# Calculated mean nearest-neighbour distance and density of states near the Fermi level for crystals of space group R-3c

The table lists mean nearest-neighbour distance and density of states near the Fermi level for 12 crystals of space group R-3c. All values were calculated with PBE in VASP.

| crystal | mean nearest-neighbour distance (Å) | DOS within 0.2 eV of the Fermi level (states/eV per atom) |
|---|---|---|
| MnBO3 | 1.5206 | 0.3 |
| Zr3O | 2.2753 | 0.4 |
| TlFeO3 | 2.0329 | 0.5 |
| FeBS3 | 1.8985 | 0.5 |
| LiOsO3 | 1.9259 | 0.5 |
| Sn3O | 2.4941 | 0.6 |
| Ni3C | 1.8844 | 0.7 |
| LiBiS3 | 2.4560 | 1.0 |
| Ag2Br3 | 2.7974 | 1.1 |
| Ag2I3 | 2.9823 | 1.1 |
| PrTiO3 | 2.0903 | 1.2 |
| KNaBr3 | 2.9990 | 1.3 |

Where the mean nearest-neighbour distance is larger, the density of states near the Fermi level is usually higher too. The tendency does not hold for Zr3O and Ni3C. Zr3O has a larger mean nearest-neighbour distance (2.2753 Å vs. 1.8844 Å). Its density of states near the Fermi level is nonetheless lower (0.4 states/eV per atom vs. 0.7 states/eV per atom). Sn3O and PrTiO3 form one more exception. Sn3O has the larger mean nearest-neighbour distance of the two, 2.4941 Å against 2.0903 Å. Its density of states near the Fermi level is lower all the same, 0.6 states/eV per atom against 1.2 states/eV per atom.